Computed maximum gap near the Fermi level and maximum atomic spin moment of point defects in crystals that contain oxygen

Each row holds one of 10 point defects in crystals that contain oxygen. The columns give maximum gap near the Fermi level and maximum atomic spin moment. The values come from calculations with PBE in GPAW 26.7.0.

| crystal | crystal structure | defect | max. gap near the Fermi level (eV) | max. spin moment of an atom (μB) |
|---|---|---|---|---|
| SiO2 | C2/c | Al-doped, cell of 24 atoms | 5.4 | 0.13 |
| ZnSiO3 | Imm2 | Zn vacancy, cell of 29 atoms | 2.7 | 0.19 |
| ZrCdB2O6 | R-3 | Si-doped, cell of 40 atoms | 2.5 | 0.24 |
| Pt3PO4F3 | R3 | 25% N | 1.1 | 0.25 |
| AlBO3 | R-3c | Ge-doped, cell of 40 atoms | 3.3 | 0.26 |
| AlInCdO4 | Imma | In vacancy, cell of 27 atoms | 1.2 | 0.26 |
| SnSiO4 | Cmmm | P-doped, cell of 24 atoms | 0.6 | 0.29 |
| MgZnO2 | P-4m2 | 12.5% Au | 1.0 | 0.32 |
| MgO2 | Pa-3 | 12.5% Cl | 2.3 | 0.37 |
| Ti3MnO8 | P6_3mc | O vacancy (site 2 of 4), cell of 23 atoms | 1.0 | 3.41 |

The table shows a tendency. As the maximum atomic spin moment grows, the maximum gap near the Fermi level mostly falls. Compare Ge-doped AlBO3 with Si-doped ZrCdB2O6. The maximum atomic spin moment of Ge-doped AlBO3 is larger: 0.26 μB against 0.24 μB. The maximum gap near the Fermi level of Ge-doped AlBO3 is larger: 3.3 eV against 2.5 eV. The maximum gap near the Fermi level is largest for Al-doped SiO2 (5.4 eV). It is smallest for P-doped SnSiO4 (0.6 eV).